### Table of films with (010) faces that contain nitrogen with surface energy, density of states near the Fermi level and mean nearest-neighbour distance

For 16 films with (010) faces that contain nitrogen I calculated the surface energy, density of states near the Fermi level and mean nearest-neighbour distance with PBEsol, using VASP, and collected the results in the table below.

| crystal | crystal structure | film | surface energy (J/m²) | DOS within 0.2 eV of the Fermi level (states/eV per atom) | mean nearest-neighbour distance (Å) |
|---|---|---|---|---|---|
| Ta2NbN3(010) | Amm2 | 4.4 Å | 3.4 | 0.97 | 2.10 |
| ZrHf3CN(010) | Amm2 | 3.8 Å | 2.3 | 0.96 | 2.20 |
| Zr2HfTiN2(010) | Amm2 | 3.8 Å | 2.4 | 0.90 | 2.13 |
| ZrTaN2(010) | C2/m | 4.6 Å | 2.6 | 0.72 | 2.06 |
| Zr5HfN6(010) | C2/m | 4.8 Å | 3.0 | 0.65 | 2.20 |
| Ti2Al2CN(010) | Imm2 | 4.2 Å | 1.4 | 0.65 | 2.05 |
| HfTi2N3(010) | C2/c | 4.6 Å | 3.1 | 0.61 | 2.08 |
| TiMo3N2(010) | Imm2 | 8.4 Å | 2.2 | 0.61 | 2.05 |
| BaN2(010) | C2/c | 8.7 Å | 0.7 | 0.53 | 1.69 |
| Ta3CN2(010) | Amm2 | 9.2 Å | 3.5 | 0.49 | 2.05 |
| ZrTiN2(010) | C2/m | 6.2 Å | 2.9 | 0.47 | 2.05 |
| VW2CN2(010) | Amm2 | 8.5 Å | 3.0 | 0.45 | 2.07 |
| Ti2Nb3CN4(010) | Immm | 6.5 Å | 1.6 | 0.43 | 2.09 |
| Zr2Hf3N5(010) | Immm | 4.5 Å | 1.7 | 0.42 | 2.20 |
| Zr3Hf3SiC2N3(010) | Cm | 10.0 Å | 3.2 | 0.37 | 2.18 |
| Hf2CN(010) | Pmmn | 4.5 Å | 2.0 | 0.33 | 2.19 |

If you sort by density of states near the Fermi level, Ta2NbN3(010) comes out on top with 0.97 states/eV per atom and Hf2CN(010) at the bottom with 0.33 states/eV per atom. There is no clear trend linking density of states near the Fermi level and surface energy among the entries here.